For 12 crystals that contain boron, minimum direct gap and effective hole mass were calculated with r2SCAN, using VASP. The results are tabulated below.

```
crystal      structure  minimum direct gap (eV)  hole mass (mₑ)
Al5B2As7           R3m                     0.67             0.2
GaB2SbP2          P3m1                     0.62             0.2
BP            wurtzite                     2.94             0.3
Ga5B2N7            R3m                     2.86             0.5
Sc4InBN6          P3m1                     1.10             0.6
YScB2S6            R-3                     2.37             0.6
YAlBN3            P3m1                     2.36             0.9
YScBN3            Imm2                     1.15             1.2
SnPbB2O6           R-3                     4.58             1.9
KBe2BH2O3          R32                     5.61             2.0
RbZn2BCl2O3        R32                     4.77             2.0
Al2PbB2O7          R32                     5.17             3.2
```

A larger minimum direct gap generally goes with a larger effective hole mass, though not in every case. Compare BP and YScBN3: minimum direct gap is 2.94 eV and 1.15 eV, effective hole mass is 0.3 mₑ and 1.2 mₑ. So BP has the larger minimum direct gap but the smaller effective hole mass. Averaged over the 4 crystals that contain oxygen, minimum direct gap is 5.03 eV. Over the remaining crystals it is 1.76 eV. Minimum direct gap ranges from 0.62 eV for GaB2SbP2 to 5.61 eV for KBe2BH2O3.